This table covers 13 films with (100) faces. It gives their minimum direct gap, ionisation energy and electron affinity, calculated with PBE. The program was VASP 6.6.1.

| crystal | crystal structure | film | minimum direct gap (eV) | ionisation energy (eV) | electron affinity (eV) |
|---|---|---|---|---|---|
| LaCuSO(100) | P4/nmm | 8.0 Å | 1.806 | 4.0 | 2.3 |
| Li2AgSb(100) | Cmcm | 4.0 Å | 0.279 | 3.0 | 2.8 |
| Rb2S3(100) | Cmc2_1 | 15.1 Å | 1.355 | 4.4 | 3.1 |
| ScGaO3(100) | C2/m | 19.0 Å | 3.365 | 6.4 | 3.1 |
| Si2SO3(100) | – | 8 Å, S at the surface | 1.404 | 4.3 | 3.7 |
| BAsO4(100) | I-4 | 6.9 Å | 3.304 | 7.0 | 3.7 |
| Al2GaAsN2(100) | P2_1 | 15.5 Å | 1.835 | 5.4 | 3.8 |
| NaLaTi2O6(100) | I-42m | 8.2 Å | 2.284 | 6.2 | 3.9 |
| AlGaO3(100) | C2/m | 17.9 Å | 3.140 | 7.1 | 4.0 |
| In3SbAsP(100) | – | 9 Å, As at the surface | 0.570 | 4.7 | 4.1 |
| Al4GaP5(100) | I-4 | 8.7 Å | 1.020 | 5.6 | 4.8 |
| CsAuBr3(100) | I4/mmm | 7.9 Å | 1.424 | 6.4 | 5.0 |
| TiO2(100) | – | 14 Å, O at the surface | 2.199 | 7.6 | 5.4 |

The minimum direct gap and the ionisation energy tend to rise together. A larger minimum direct gap usually comes with a higher ionisation energy. Not every pair fits. For LaCuSO(100) the minimum direct gap is 1.806 eV and the ionisation energy is 4.0 eV. For Al4GaP5(100) they are 1.020 eV and 5.6 eV. The ionisation energy of LaCuSO(100) is lower, although its minimum direct gap is larger. Split the table. The 7 crystals that contain oxygen average 2.500 eV in minimum direct gap. The others average 1.081 eV. The minimum direct gap ranges from 0.279 eV for Li2AgSb(100) to 3.365 eV for ScGaO3(100). The minimum direct gap is almost equal for Si2SO3(100) (1.404 eV) and CsAuBr3(100) (1.424 eV). The ionisation energy is not: 4.3 eV against 6.4 eV.